**Films with (11-20) faces, with calculated maximum atomic spin moment and work function**

Listed below are 9 films with (11-20) faces with their maximum atomic spin moment and work function, as calculated with r2SCAN in VASP. The crystal structures had been relaxed beforehand with PBE.

| crystal | crystal structure | film | max. spin moment of an atom (μB) | work function (eV) |
|---|---|---|---|---|
| NaRuO2(11-20) | R-3m | 4.7 Å | 1.420 | 2.813 |
| PrHg2(11-20) | P6/mmm | 5.1 Å | 2.549 | 3.594 |
| AlCoAg(11-20) | P3m1 | 5.6 Å | 1.799 | 4.151 |
| FePd(11-20) | R-3m | 9.5 Å | 3.218 | 4.325 |
| CoNiPd(11-20) | P3m1 | 5.3 Å | 2.127 | 4.441 |
| Co2Ir(11-20) | CdI2 type | 6.6 Å | 2.107 | 4.585 |
| CrSb(11-20) | NiAs type | 6.0 Å | 3.701 | 4.587 |
| LiCrSeS(11-20) | R3m | 5.4 Å | 3.353 | 4.848 |
| CrAgS2(11-20) | R3m | 5.3 Å | 3.170 | 5.368 |

No crystal in the table exceeded CrSb(11-20) in maximum atomic spin moment, which came to 3.701 μB, and none fell below NaRuO2(11-20), at 1.420 μB. The table showed a tendency for crystals of larger maximum atomic spin moment to have a larger work function. An exception was PrHg2(11-20): its maximum atomic spin moment of 2.549 μB was larger than the 2.107 μB of Co2Ir(11-20), yet its work function, 3.594 eV, was smaller than that of Co2Ir(11-20), 4.585 eV. Divided into the 3 crystals that contain chromium and the remaining ones, the table gave mean values of maximum atomic spin moment of 3.408 μB and 2.203 μB.